**Crystals that contain niobium: bulk modulus, minimum optical phonon frequency and shear modulus**

Calculated here with SevenNet-l3i5 in SevenNet 0.13.0: bulk modulus, minimum optical phonon frequency and shear modulus of 8 crystals that contain niobium, one row per crystal.

```
crystal           bulk modulus (GPa)  min. optical phonon at Γ (cm⁻¹)  shear modulus (GPa)
NbCrC (P3m1)                   211.2                           155.75                 51.0
NbVMoSi6 (P2)                  185.9                           111.55                 64.4
ZrTiNb2N4 (P4mm)               233.6                           104.88                 97.4
NbVWSi6 (P2)                   184.0                            97.14                 62.5
ZrHfNb2O8 (C222)               169.4                            81.19                 26.6
TaNbAg2O6 (R3)                 128.4                            51.00                 22.1
NbAlWC (P-6m2)                 171.2                            48.27                 67.3
TiNbPb2O6 (R3m)                118.5                           −31.11                 54.2
```

As a rule, though with exceptions, the minimum optical phonon frequency is higher in crystals whose bulk modulus is higher. Not every pair follows the tendency. The bulk modulus of ZrTiNb2N4 is higher than that of NbCrC (233.6 GPa versus 211.2 GPa), while its minimum optical phonon frequency of 104.88 cm⁻¹ is lower than the 155.75 cm⁻¹ of NbCrC. Those that contain oxygen, 3 in number, average a minimum optical phonon frequency of 33.69 cm⁻¹. For the other crystals the mean is 103.52 cm⁻¹. At the top of the range sits NbCrC, with a minimum optical phonon frequency of 155.75 cm⁻¹. TiNbPb2O6 is at the bottom with −31.11 cm⁻¹. Where the table lists a negative phonon frequency, read it as imaginary. Such a mode means that this form of the structure is not stable.